The table lists the lattice parameter b and density of states near the Fermi level of 6 crystals of space group Imma that contain palladium, calculated with PBE in VASP 6.6.1.

<table>
<tr><th>crystal</th><th>b (Å)</th><th>DOS within 0.2 eV of the Fermi level (states/eV per atom)</th></tr>
<tr><td>MgFePd</td><td>5.469</td><td>0.622</td></tr>
<tr><td>ScFePd</td><td>5.354</td><td>0.907</td></tr>
<tr><td>ZrFePd</td><td>5.314</td><td>1.102</td></tr>
<tr><td>ScCoPd</td><td>5.293</td><td>0.867</td></tr>
<tr><td>ScPdIr</td><td>5.275</td><td>0.939</td></tr>
<tr><td>ScPdRu</td><td>5.246</td><td>0.769</td></tr>
</table>

Within the present data, the density of states near the Fermi level gives no clear indication of the lattice parameter b. The density of states near the Fermi level ranges from 0.622 states/eV per atom for MgFePd to 1.102 states/eV per atom for ZrFePd.